**Computed values for crystals that contain cobalt: density and elastic constant C13**

This table gives 11 crystals that contain cobalt and their density and elastic constant C13. All values come from MACE-MPA-0 calculations run in MACE 0.3.16.

| crystal | structure | density (g/cm³) | C13 (GPa) |
|---|---|---|---|
| TiCo2W | P4/mmm | 11.1 | 186 |
| VAlCo2 | P4/mmm | 6.8 | 170 |
| Mn5Co3Pt2 | P4/mmm | 10.6 | 169 |
| Co4WMo3 | P-6m2 | 11.1 | 160 |
| Fe2CoNi2 | I4mm | 8.4 | 151 |
| TaCrCo | P3m1 | 11.8 | 126 |
| Al2CoCu3 | P4mm | 6.9 | 123 |
| Al3CoNiIr | P3m1 | 8.6 | 115 |
| CoPdGe | P3m1 | 9.4 | 106 |
| Zn4CdCoAu2 | R-3m | 11.1 | 69 |
| CoMo6Se8 | R-3 | 6.9 | 34 |

No clear link between the elastic constant C13 and the density appears in these data. The mean density is 7.4 g/cm³ for the 3 crystals that contain aluminium. It is 10.1 g/cm³ for the rest. A similar elastic constant C13 does not mean a similar density. VAlCo2 and Mn5Co3Pt2 have an elastic constant C13 of 170 GPa and 169 GPa, but a density of 6.8 g/cm³ and 10.6 g/cm³.